## Table of mean nearest-neighbour distance, band gap, layer spacing and interlayer binding energy for sheets that contain selenium

The table lists the mean nearest-neighbour distance, band gap, layer spacing and interlayer binding energy of 8 sheets that contain selenium. All values were calculated with PBE+D3(BJ) in the unnamed plane-wave code.

| crystal | form | mean nearest-neighbour distance (Å) | band gap (eV) | layer spacing (Å) | binding energy of the two layers (J/m²) |
|---|---|---|---|---|---|
| BiSbSe3 | turned 180°, Se over Se | 2.859 | 0.5 | 10.493 | 0.2204 |
| HfSe2 | turned 180°, Se over a deeper Se | 2.673 | 0.4 | 6.197 | 0.3818 |
| InSe | turned 180°, Se over Se | 2.660 | 1.2 | 9.091 | 0.1877 |
| GaInSe2 | parallel, Se over a hollow | 2.571 | 1.0 | 8.168 | 0.2953 |
| ZnSnSe2 | turned 180°, Se over Se | 2.562 | 0.6 | 8.525 | 0.2081 |
| GeSeS | parallel, Se over Se | 2.480 | 0.0 | 5.837 | 0.3513 |
| GaSe | turned 180°, Se over a hollow | 2.461 | 1.5 | 7.904 | 0.2977 |
| WSeS | parallel, S over Se | 2.454 | 1.1 | 6.837 | 0.3705 |

The layer spacing tends to fall as the interlayer binding energy rises. It is mostly smaller where the interlayer binding energy is higher. BiSbSe3 is an exception. Its interlayer binding energy is higher than that of InSe, 0.2204 J/m² against 0.1877 J/m². Yet its layer spacing is larger, 10.493 Å against 9.091 Å.